Band gap, surface energy, electron affinity and mean nearest-neighbour distance of films that contain indium

The table gives calculated band gap, surface energy, electron affinity and mean nearest-neighbour distance for 11 films that contain indium. The calculations were done in the unnamed code at the r2SCAN+D3(BJ)-ATM level.

```
crystal	crystal structure	film	band gap (eV)	surface energy (J/m²)	electron affinity (eV)	mean nearest-neighbour distance (Å)
InN(10-10)	wurtzite	9.2 Å	0.46	1.6	4.7	2.09
AlInSbAs(11-20)	P3m1	19.7 Å	0.86	0.6	4.2	2.54
GaInSb2(100)	Pmn2_1	8.9 Å	0.89	0.6	3.9	2.69
In2O3(010)	Pbcn	5.5 Å	1.09	1.6	5.4	2.08
Ga2InAs3(100)	Imm2	10.2 Å	1.11	0.8	4.0	2.46
Al3InBAs5(11-20)	R3m	7.9 Å	1.23	0.7	4.1	2.34
Sc4InN5(110)	I4/mmm	4.5 Å	1.48	1.4	2.3	2.15
YScInN3(010)	Imm2	4.7 Å	1.78	1.2	2.1	2.25
GaIn4P5(11-20)	R3m	4.1 Å	2.09	0.7	3.6	2.43
AlGa4InN6(010)	Cm	9.8 Å	2.12	2.0	4.1	1.90
In4AsP3(11-20)	P3m1	4.2 Å	2.24	0.6	3.5	2.50
```

Most of the time, the crystals whose surface energy is higher are the ones whose mean nearest-neighbour distance is smaller. Ga2InAs3(100) and Al3InBAs5(11-20) depart from this pattern. The surface energy is higher for Ga2InAs3(100) (0.8 J/m²) than for Al3InBAs5(11-20) (0.7 J/m²), yet the mean nearest-neighbour distance of Ga2InAs3(100), at 2.46 Å, is larger than the 2.34 Å found for Al3InBAs5(11-20). The mean nearest-neighbour distance ranges from 1.90 Å for AlGa4InN6(010) up to 2.69 Å for GaInSb2(100).